The table below lists surface energy and mean nearest-neighbour distance for 13 films with (010) faces, calculated with SevenNet-0 in SevenNet 0.13.0.

| crystal | crystal structure | film | surface energy (J/m²) | mean nearest-neighbour distance (Å) |
|---|---|---|---|---|
| Cd5Te4Se(010) | R3m | 4.6 Å | 0.13 | 2.7282 |
| BaAg2SnS4(010) | I222 | 7.1 Å | 0.17 | 2.5210 |
| ZnCdSe2(010) | Cm | 4.1 Å | 0.20 | 2.4622 |
| Zn3Be3Se2S4(010) | Cm | 11.2 Å | 0.38 | 2.1646 |
| GaIn2SbAs2(010) | Imm2 | 19.6 Å | 0.46 | 2.5906 |
| Li2Au3Sn(010) | C2/m | 6.3 Å | 0.54 | 2.7526 |
| Al4GaAs5(010) | Imm2 | 10.1 Å | 0.60 | 2.4458 |
| Ta2O5(010) | Cmmm | 6.5 Å | 0.61 | 1.9402 |
| CrAs(010) | Pnma | 3.6 Å | 0.78 | 2.4270 |
| YScN2(010) | C2/m | 5.0 Å | 2.37 | 2.1805 |
| NbMo(010) | Cmmm | 6.9 Å | 2.58 | 2.7301 |
| NbW(010) | Cmmm | 9.1 Å | 2.75 | 2.7196 |
| WMo(010) | Cmmm | 11.1 Å | 3.01 | 2.6888 |

Of all entries, Li2Au3Sn(010) has the largest mean nearest-neighbour distance, at 2.7526 Å. Ta2O5(010) has the smallest, at 1.9402 Å. In this set, surface energy does not follow mean nearest-neighbour distance in any clear way. With mean nearest-neighbour distance at 2.7282 Å and 2.7301 Å, Cd5Te4Se(010) and NbMo(010) are almost equal there, yet their surface energy differs: 0.13 J/m² against 2.58 J/m².